**Computed values: ionisation energy, electron affinity and band gap of films that contain indium**

Below are 12 films that contain indium. For each, the ionisation energy, electron affinity and band gap were calculated. The calculations used PBE+D3 in VASP. The crystal structures were relaxed beforehand with PBE.

```
crystal	crystal structure	film	ionisation energy (eV)	electron affinity (eV)	band gap (eV)
InCuSe2(110)	I-42d	8.3 Å	5.0	4.410	0.61
InAlN2(11-20)	P3m1	10.0 Å	5.3	4.303	0.98
Al3InSb2P2(010)	Cm	10.6 Å	5.1	4.287	0.85
AlGaIn3As3N2(010)	Cm	7.8 Å	5.0	4.285	0.72
Al5Ga5In5As9P6(010)	–	10 Å, P at the surface	5.1	4.270	0.83
LiInSe2(010)	Pna2_1	8.6 Å	6.0	4.160	1.85
Al5Ga5In5Sb6As9(010)	–	10 Å, Sb at the surface	4.4	4.076	0.27
Al2InAs2P(100)	Imm2	8.2 Å	5.3	4.064	1.24
CuInS2(110)	I-42d	3.9 Å	5.4	4.037	1.38
AlGaInAs3(100)	Imm2	8.3 Å	5.0	3.943	1.04
InSb(110)	zinc blende	9.4 Å	4.6	3.871	0.70
GaInSbAs(11-20)	P3m1	4.4 Å	5.2	3.721	1.48
```

LiInSe2(010) has the largest band gap in the table, at 1.85 eV. Al5Ga5In5Sb6As9(010) has the smallest, at 0.27 eV. The band gap tends to follow the ionisation energy. It is mostly larger where the ionisation energy is higher. Al5Ga5In5As9P6(010) and AlGaInAs3(100) break the tendency. With 5.1 eV, the ionisation energy of Al5Ga5In5As9P6(010) is higher than the 5.0 eV of AlGaInAs3(100). Its band gap, 0.83 eV, is smaller than the 1.04 eV of AlGaInAs3(100).